Computed formation energy and mean nearest-neighbour distance for a set of crystals that contain hafnium

In the table, 10 crystals that contain hafnium are listed together with their formation energy and mean nearest-neighbour distance, obtained from SevenNet-0 calculations performed in SevenNet 0.13.0.

| crystal | structure | formation energy (eV/atom) | mean nearest-neighbour distance (Å) |
|---|---|---|---|
| ZrHf3Se8 | Amm2 | -1.1514 | 2.7266 |
| Zr3HfSe8 | P-4m2 | -1.1748 | 2.7675 |
| BaHf2PbO6 | Amm2 | -3.0142 | 2.1970 |
| ZrHfO4 | Cmmm | -3.4518 | 2.1030 |
| ZrHf2TiSe8 | I-42m | -1.1092 | 2.6177 |
| Hf3SiO8 | Cmmm | -3.2487 | 1.9351 |
| ZrHfSnSe6 | P3m1 | -0.8868 | 2.7928 |
| HfTi6N7 | C2/m | -1.7940 | 2.1170 |
| Zr5Hf2N7 | R-3m | -1.7324 | 2.2812 |
| Hf2Ni2Sn | P4/mbm | -0.5871 | 2.6414 |

Of the crystals listed, ZrHfSnSe6 has the largest mean nearest-neighbour distance, 2.7928 Å, and Hf3SiO8 has the smallest mean nearest-neighbour distance, 1.9351 Å. In general, the mean nearest-neighbour distance is larger where the formation energy is higher. This does not hold for ZrHf2TiSe8 compared with Zr3HfSe8. With a higher formation energy, -1.1092 eV/atom versus -1.1748 eV/atom, ZrHf2TiSe8 nonetheless has a smaller mean nearest-neighbour distance, 2.6177 Å versus 2.7675 Å.

Some of these crystals exist only on paper, and calculations of this kind do not indicate whether the others can be made.